# Calculated volume per atom and density for crystals of two elements

Using the unnamed code and PBEsol, we determined the volume per atom and density of 15 crystals of two elements. The table summarizes these results. Values of the mean atomic mass were taken from the formula of each crystal rather than from the calculations.

```
crystal               volume per atom (Å³)  mean atomic mass (u)  density (g/cm³)
Zr5Al4 (P6_3/mcm)                     19.3                  62.7              5.4
AlNi3 (R-3m)                          11.5                  50.8              7.3
Ti3O4 (I4/mmm)                         9.7                  29.7              5.1
TiAl (WC type)                        16.2                  37.4              3.8
CoO (R-3m)                             9.0                  37.5              6.9
Ge2Sn (antifluorite)                  24.8                  88.0              5.9
Sn3Se (I4mm)                          24.5                 108.8              7.4
GeSn2 (P6_3/mmc)                      23.5                 103.3              7.3
NbAs (Imm2)                           23.7                  83.9              5.9
PbTe2 (Imm2)                          34.7                 154.1              7.4
CeO2 (CdI2 type)                      15.9                  57.4              6.0
VSi2 (Cmcm)                           12.7                  35.7              4.7
ScRu3 (I4/mmm)                        14.8                  87.0              9.8
AlCr2 (I4/mmm)                        12.2                  43.7              5.9
CoCl3 (ReO3 type)                     23.7                  41.3              2.9
```

The largest volume per atom in the table was found for PbTe2, at 34.7 Å³, and the smallest for CoO, at 9.0 Å³. The data showed a general tendency for the volume per atom to be larger where the mean atomic mass was higher. One deviation concerned ScRu3 and CoCl3. Although ScRu3 had the higher mean atomic mass, with 87.0 u against 41.3 u, its volume per atom (14.8 Å³) was smaller than that of CoCl3 (23.7 Å³). Averaged over the 3 crystals that contain oxygen, the volume per atom was 11.5 Å³. The remaining crystals averaged 20.1 Å³.